Summary of computed elastic constant C33, elastic constant C13, maximum zone-centre phonon frequency without LO shift and elastic constant C11 for crystals of space group R-3m

Calculations with PET-OMAD-S, carried out in UPET 0.3.1, gave the elastic constant C33, elastic constant C13, maximum zone-centre phonon frequency without LO shift and elastic constant C11 of 12 crystals of space group R-3m shown in the table.

| crystal | C33 (GPa) | C13 (GPa) | max. phonon at Γ, no LO shift (cm⁻¹) | C11 (GPa) |
|---|---|---|---|---|
| Sn2NCl | 137 | 55.5 | 197.86 | 77.7 |
| TaNb | 186 | 156.4 | 199.07 | 126.8 |
| Cd6As3P | 92 | 45.6 | 230.93 | 79.7 |
| KBiS2 | 66 | 23.9 | 246.41 | 77.0 |
| Ca2PI | 51 | 19.1 | 251.68 | 70.6 |
| ZrTaGe2 | 173 | 117.9 | 252.29 | 212.2 |
| Rb3La2P3 | 26 | 7.9 | 363.80 | 30.1 |
| Zn4C3 | 165 | 102.4 | 505.26 | 187.3 |
| Nb4VC5 | 425 | 197.5 | 654.02 | 464.1 |
| Zr3Hf2C5 | 392 | 144.6 | 663.36 | 417.4 |
| MoSiN2 | 625 | 138.4 | 696.42 | 643.2 |
| Al3P3N8 | 693 | 85.9 | 967.70 | 622.5 |

With 967.70 cm⁻¹, Al3P3N8 showed the highest maximum zone-centre phonon frequency without LO shift of all entries. At the other end, the maximum zone-centre phonon frequency without LO shift of Sn2NCl was 197.86 cm⁻¹. The maximum zone-centre phonon frequency without LO shift tended to be higher where the elastic constant C11 was higher, with some exceptions. Compared with Rb3La2P3, TaNb had a higher elastic constant C11 (126.8 GPa against 30.1 GPa) but a lower maximum zone-centre phonon frequency without LO shift (199.07 cm⁻¹ against 363.80 cm⁻¹), contrary to the trend. For the 3 crystals that contain nitrogen, the maximum zone-centre phonon frequency without LO shift averaged 620.66 cm⁻¹. The other crystals averaged 374.09 cm⁻¹.